For 16 crystals with the Heusler structure, the lattice parameter a and density given below were obtained from PET-MAD-S 1.6 calculations performed with UPET 0.3.1.

```
crystal	a (Å)	density (g/cm³)
Sc2ZnPd	6.612	6.0
Lu2TlAg	7.222	11.7
AuPd2Bi	6.640	14.0
ScGa2Au	6.508	9.2
Ta2HgMo	6.575	15.4
LiGa2Ir	6.038	10.2
Ta2GaMo	6.383	13.5
LiAg2Bi	6.872	8.8
CdAg2Sn	6.855	9.2
Li2ZnAl	6.169	3.0
CaCdAu2	6.981	10.7
Li2CuBi	6.449	7.1
Ag2PdSn	6.586	10.3
LaMgAg2	7.224	6.7
LaInAg2	7.200	8.3
AlGaNi2	5.737	7.5
```

A comparison of the density with the lattice parameter a reveals no clear trend for the crystals listed. The lattice parameter a is largest for LaMgAg2 (7.224 Å) and smallest for AlGaNi2 (5.737 Å). Separating the 4 crystals that contain gallium from the others gives mean values of the lattice parameter a of 6.167 Å and 6.782 Å, respectively.